# Minimum direct gap, electron affinity and ionisation energy for a set of films that contain beryllium

The table lists the minimum direct gap, electron affinity and ionisation energy of 9 films that contain beryllium, calculated with HSE06@PBE in GPAW. Before the calculations, the structures were relaxed using PBEsol.

| crystal | crystal structure | film | minimum direct gap (eV) | electron affinity (eV) | ionisation energy (eV) |
|---|---|---|---|---|---|
| BeSe(110) | zinc blende | 9.1 Å | 3.882 | 3.5 | 6.495 |
| BeTe(110) | zinc blende | 13.9 Å | 2.817 | 3.4 | 5.570 |
| Be5Sn5Sb4P6(110) | – | 10 Å, Sb at the surface | 1.039 | 3.9 | 4.785 |
| Be3Te2O(110) | – | 12 Å, O at the surface | 1.370 | 3.5 | 4.903 |
| Mg2Be4P3N(010) | Cm | 3.5 Å | 3.258 | 2.6 | 5.798 |
| K2Be2AsP(11-20) | P-6m2 | 5.7 Å | 2.371 | 2.2 | 4.339 |
| Be3Te2Se(110) | – | 12 Å, Se at the surface | 2.790 | 3.2 | 5.568 |
| Be5Sn5As4P6(110) | – | 10 Å, As at the surface | 1.038 | 4.4 | 5.260 |
| MgBeO2(11-20) | P3m1 | 4.5 Å | 4.927 | 1.9 | 6.801 |

The electron affinity and the minimum direct gap tend to change in opposite directions: crystals with a larger electron affinity mostly have a smaller minimum direct gap. One exception is BeSe(110). Its electron affinity is larger than that of K2Be2AsP(11-20) (3.5 eV against 2.2 eV), but its minimum direct gap, 3.882 eV, is larger than that of K2Be2AsP(11-20), 2.371 eV.